**Results for crystals that contain silicon, degree of spin polarisation near the Fermi level, maximum atomic spin moment and density of states near the Fermi level**

Here are calculated values for 11 crystals that contain silicon, covering degree of spin polarisation near the Fermi level, maximum atomic spin moment and density of states near the Fermi level, obtained with r2SCAN using VASP 6.6.1. The mean atomic mass column comes straight from the chemical formula rather than from the calculations.

| crystal | structure | degree of spin polarisation (%) | mean atomic mass (u) | max. spin moment of an atom (μB) | DOS within 0.2 eV of the Fermi level (states/eV per atom) |
|---|---|---|---|---|---|
| CdCuSiGeO6 | R3 | 100 | 37 | 0.640 | 0.31 |
| ZnCuSi2O6 | R3 | 100 | 28 | 0.661 | 0.35 |
| TiSiN | I4_1md | 29 | 30 | 0.726 | 0.27 |
| HfCoPtSi2 | Cmme | 8 | 98 | 0.894 | 0.39 |
| CoNi2Pt3Si3 | I-4m2 | 18 | 94 | 1.297 | 0.68 |
| Co5PtSi3 | Amm2 | 66 | 64 | 1.405 | 0.50 |
| FeSi | P6/mmm | 25 | 42 | 1.631 | 0.58 |
| MnFe2Si | Heusler | 21 | 49 | 2.246 | 0.93 |
| FeSi | rock salt | 52 | 42 | 2.590 | 0.97 |
| GaFe6Si | R-3m | 53 | 54 | 2.598 | 0.78 |
| GdRu2Si2 | I4/mmm | 10 | 83 | 6.832 | 0.46 |

The maximum atomic spin moment is largest for GdRu2Si2, at 6.832 μB, and smallest for CdCuSiGeO6, at 0.640 μB. Crystals with a higher density of states near the Fermi level tend to have a larger maximum atomic spin moment as well, though the trend is not strict. One pair that goes against the trend is CoNi2Pt3Si3 and GdRu2Si2. The density of states near the Fermi level is 0.68 states/eV per atom for CoNi2Pt3Si3 and 0.46 states/eV per atom for GdRu2Si2, while the maximum atomic spin moment is 1.297 μB and 6.832 μB, so the maximum atomic spin moment of CoNi2Pt3Si3 is smaller despite its higher density of states near the Fermi level.